**Results for indium-doped crystals: substitution energy, distance to the site's neighbours and change in volume per atom**

The table lists the substitution energy, distance to the site's neighbours and change in volume per atom of 11 indium-doped crystals. All values were calculated with PET-OMat-S in UPET 0.3.1.

| crystal | crystal structure | defect | substitution energy (eV) | mean distance to neighbours (Å) | change in volume (%) |
|---|---|---|---|---|---|
| MgZnSe2 | P3m1 | In-doped, cell of 36 atoms | 0.91 | 2.695 | 1.9 |
| Mg2ZnCu3 | R-3m | In-doped, cell of 24 atoms | 0.44 | 2.603 | 2.8 |
| Ge2SiN4 | R3m | In-doped, cell of 28 atoms | 2.45 | 2.044 | 4.1 |
| Al3Cu2 | P-3m1 | In-doped, cell of 30 atoms | 2.49 | 2.831 | 4.6 |
| CuAgHgSiSe4 | I-4 | In-doped, cell of 32 atoms | -0.31 | 2.775 | 0.7 |
| SnPb5Se6 | P2/m | In-doped, cell of 24 atoms | 0.39 | 3.007 | -1.3 |
| MgGeN2 | P3m1 | In-doped, cell of 36 atoms | 1.16 | 2.063 | 1.9 |
| Si7Ge4Sn | Cm | In-doped, cell of 36 atoms | 0.95 | 2.556 | 1.5 |
| Si4GeSn | Cm | In-doped, cell of 36 atoms | 0.76 | 2.640 | 1.6 |
| MgAu2Sn2Pb | R3m | In-doped, cell of 24 atoms | -0.18 | 3.226 | -1.1 |
| Zn2TeSe | R3m | In-doped, cell of 28 atoms | 0.92 | 2.763 | 2.4 |

The substitution energy tends to follow the change in volume per atom. It is mostly higher where the change in volume per atom is larger. Check In-doped Mg2ZnCu3 and In-doped Si7Ge4Sn for yourself. In-doped Mg2ZnCu3 has the larger change in volume per atom (2.8 %, against 1.5 % for In-doped Si7Ge4Sn), yet its substitution energy (0.44 eV) is lower than that of In-doped Si7Ge4Sn (0.95 eV). In-doped Al3Cu2 has the highest substitution energy in the table, at 2.49 eV. In-doped CuAgHgSiSe4 has the lowest, at -0.31 eV. The defects considered are neutral. Energies use the pure elements as the source and sink of atoms.